**Electron affinity, band gap and surface energy of films that contain bromine**

Each row gives electron affinity, band gap and surface energy for one of 9 films that contain bromine. The numbers were calculated with LDA, using VASP 6.6.1.

| crystal | crystal structure | film | electron affinity (eV) | band gap (eV) | surface energy (J/m²) |
|---|---|---|---|---|---|
| BaSrCuBrO2(11-20) | R3m | 6.1 Å | 1.92 | 1.3 | 0.68 |
| Li5Br2Cl3(11-20) | R-3m | 5.4 Å | 2.13 | 4.1 | 0.46 |
| K2BrCl(10-10) | R-3m | 3.8 Å | 2.32 | 3.3 | 0.34 |
| MgSn2Br6(10-10) | P-31m | 12.2 Å | 4.14 | 2.0 | 0.24 |
| RbBr(110) | CsCl type | 11.2 Å | 1.75 | 3.7 | 0.24 |
| TiBrCl(101) | P4/nmm | 10.8 Å | 4.04 | 0.3 | 0.23 |
| Na4Br2O(001) | I4/mmm | 14.5 Å | 2.34 | 2.1 | 0.22 |
| CsPbBr3(100) | I4/mcm | 7.9 Å | 3.68 | 2.5 | 0.17 |
| Cs2TiIBrCl4(100) | I4mm | 11.1 Å | 5.00 | 1.3 | 0.16 |

On the whole, the surface energy is lower in crystals whose electron affinity is larger. Compare MgSn2Br6(10-10) (electron affinity 4.14 eV, surface energy 0.24 J/m²) with Na4Br2O(001) (electron affinity 2.34 eV, surface energy 0.22 J/m²). Here the crystal with the larger electron affinity has the higher surface energy. The electron affinity ranges from 1.75 eV for RbBr(110) to 5.00 eV for Cs2TiIBrCl4(100).